Calculated density, elastic constant C13, formation energy and elastic constant C33 for crystals that contain selenium

The table below lists the density, elastic constant C13, formation energy and elastic constant C33 of 14 crystals that contain selenium, all calculated with PET-OMat-S+D3(BJ) in UPET.

| crystal | structure | density (g/cm³) | C13 (GPa) | formation energy (eV/atom) | C33 (GPa) |
|---|---|---|---|---|---|
| Cd3HgSeS3 | P3m1 | 5.64 | 40.25 | -0.5228 | 87 |
| Cs2Cd3SeN2 | P6/mmm | 4.09 | 5.00 | 0.1686 | 28 |
| GeSnSe3S | P3m1 | 5.47 | 16.46 | -0.2941 | 48 |
| TiSnSe2S2 | P3m1 | 4.85 | 13.54 | -0.8140 | 38 |
| Zn3Cd2SeS4 | R3m | 4.67 | 43.25 | -0.7291 | 119 |
| Mg2In2Te2Se3 | P-3m1 | 5.13 | 18.35 | -0.7288 | 60 |
| Bi2TeSe | P3m1 | 8.23 | 32.82 | -0.2516 | 56 |
| Cd2HgTe2Se | P3m1 | 6.40 | 28.86 | -0.3024 | 67 |
| In2Se2S | P-3m1 | 5.71 | 18.78 | -0.5417 | 48 |
| Ga4TeSe2S | R3m | 4.97 | 11.08 | -0.5002 | 37 |
| GaSe | P6_3mc | 5.03 | 9.59 | -0.5568 | 37 |
| ZrHf3Se8 | P-3m1 | 7.17 | 12.57 | -1.3421 | 52 |
| Zr2SeS3 | P3m1 | 4.40 | 10.81 | -1.5886 | 51 |
| BaBeSe2 | P3m1 | 4.45 | 26.66 | -0.8468 | 114 |

The elastic constant C33 and the elastic constant C13 mostly move together in this table, with a higher elastic constant C33 usually meaning a higher elastic constant C13. Compare Zr2SeS3 with TiSnSe2S2: the elastic constant C33 is 51 GPa for Zr2SeS3 and 38 GPa for TiSnSe2S2, so Zr2SeS3 has the higher elastic constant C33. Even so, its elastic constant C13 of 10.81 GPa is lower than the 13.54 GPa of TiSnSe2S2.

Another pair that does not fit is ZrHf3Se8 and In2Se2S. Although ZrHf3Se8 has the higher elastic constant C33, at 52 GPa versus 48 GPa, its elastic constant C13 is lower: 12.57 GPa against 18.78 GPa for In2Se2S. The elastic constant C33 ranges from 28 GPa for Cs2Cd3SeN2 up to 119 GPa for Zn3Cd2SeS4.